Volume per atom, minimum direct gap, effective electron mass and density for a set of crystals of three elements

We calculated the volume per atom, minimum direct gap, effective electron mass and density for 14 crystals of three elements using r2SCAN in the unnamed plane-wave code, and the results are gathered in the table.

| crystal | structure | volume per atom (Å³) | minimum direct gap (eV) | electron mass (mₑ) | density (g/cm³) |
|---|---|---|---|---|---|
| GaInS3 | P6_3/mmc | 21.2 | 0.3 | 0.074 | 4.41 |
| La2Ti2O7 | Cmc2_1 | 12.7 | 3.4 | 1.559 | 5.78 |
| BaWS4 | I4_1/a | 28.9 | 1.8 | 1.075 | 4.31 |
| Zn2TeSe | P3m1 | 25.6 | 1.0 | 0.131 | 5.46 |
| Ga2CdO4 | I-4 | 14.3 | 2.4 | 0.283 | 5.24 |
| ZnHgSe2 | Pna2_1 | 25.9 | 0.5 | 0.051 | 6.80 |
| Al2In3As5 | Imm2 | 26.0 | 0.9 | 0.067 | 4.93 |
| Al2AsP | R3m | 21.7 | 2.6 | 0.320 | 3.06 |
| SrZrO3 | P6_3/mmc | 14.8 | 3.9 | 0.662 | 5.08 |
| CaCu2Se2 | P-3m1 | 19.5 | 1.2 | 0.146 | 5.53 |
| Zr3HfS8 | I-42m | 20.9 | 1.5 | 0.330 | 4.69 |
| LuBiO4 | I4_1/a | 12.7 | 1.2 | 0.296 | 9.75 |
| AlGa4Sb5 | R3m | 29.0 | 0.5 | 0.035 | 5.24 |
| Zr3SiO8 | P4/mmm | 10.3 | 1.3 | 0.339 | 5.78 |

Looking down the table, you will see that a larger minimum direct gap mostly comes with a larger effective electron mass, although not in every case. There are exceptions, Zr3SiO8 among them. Its effective electron mass (0.339 mₑ) is larger than that of Ga2CdO4 (0.283 mₑ), while its minimum direct gap (1.3 eV) is smaller than that of Ga2CdO4 (2.4 eV). For the 5 entries that contain oxygen, the minimum direct gap averages 2.4 eV. For all other entries the average is 1.1 eV.